For 7 films that contain tin, the band gap, electron affinity and ionisation energy were calculated with vdW-DF-C09 using SIESTA, and the results are collected below. Each crystal structure had first been relaxed with PBEsol, and these calculations build on that.

```
crystal,crystal structure,film,band gap (eV),electron affinity (eV),ionisation energy (eV)
VSnO4(100),Cmmm,13.0 Å,0.3,6.37,6.6
Ba2SnPbO6(100),–,"9 Å, O at the surface",0.3,5.42,5.8
ScAuSn(110),half-Heusler,4.5 Å,0.4,3.59,4.0
NaSnN(11-20),P6_3mc,10.0 Å,0.8,2.49,3.3
SnC(10-10),P6_3mc,"9.2 Å, H-capped",2.0,2.54,4.5
CdSnP2(11-20),R3m,8.3 Å,0.6,4.48,5.1
SnPb3Te2Se2(100),C2/m,14.4 Å,0.4,3.54,3.9
```

Crystals with a larger electron affinity mostly have a smaller band gap. CdSnP2(11-20) does not fit this tendency. Its electron affinity is larger than that of SnPb3Te2Se2(100) (4.48 eV against 3.54 eV), yet its band gap is larger (0.6 eV against 0.4 eV).